Overview of lattice parameter a and elastic constant C12 in crystals of the Cu3Au type

For 14 crystals of the Cu3Au type, the table gives the lattice parameter a and elastic constant C12 calculated with PET-OMat-S in UPET.

| crystal | a (Å) | C12 (GPa) |
|---|---|---|
| CeSn3 | 4.721 | 46.57 |
| FeIr3 | 3.818 | 73.94 |
| FeAg3 | 4.060 | 95.53 |
| LaSn3 | 4.817 | 35.75 |
| FeAu3 | 4.069 | 127.82 |
| FeCu3 | 3.632 | 120.04 |
| YAu3 | 4.359 | 99.39 |
| GaAu3 | 4.140 | 110.18 |
| Cu3Pd | 3.710 | 134.42 |
| YTl3 | 4.781 | 35.82 |
| InAg3 | 4.236 | 75.24 |
| Au3Pd | 4.098 | 134.99 |
| TaPd3 | 3.974 | 181.80 |
| Mg3Sc | 4.512 | 38.32 |

Where the lattice parameter a is larger, the elastic constant C12 tends to be lower. Not every pair follows this. For GaAu3, the lattice parameter a is larger than for FeIr3 (4.140 Å against 3.818 Å), but the elastic constant C12 is higher (110.18 GPa against 73.94 GPa). Elastic constant C12 ranges from 35.75 GPa for LaSn3 to 181.80 GPa for TaPd3. Of the crystals in the table, 3 contain palladium. Their mean elastic constant C12 is 150.40 GPa, while the remaining ones average 78.05 GPa.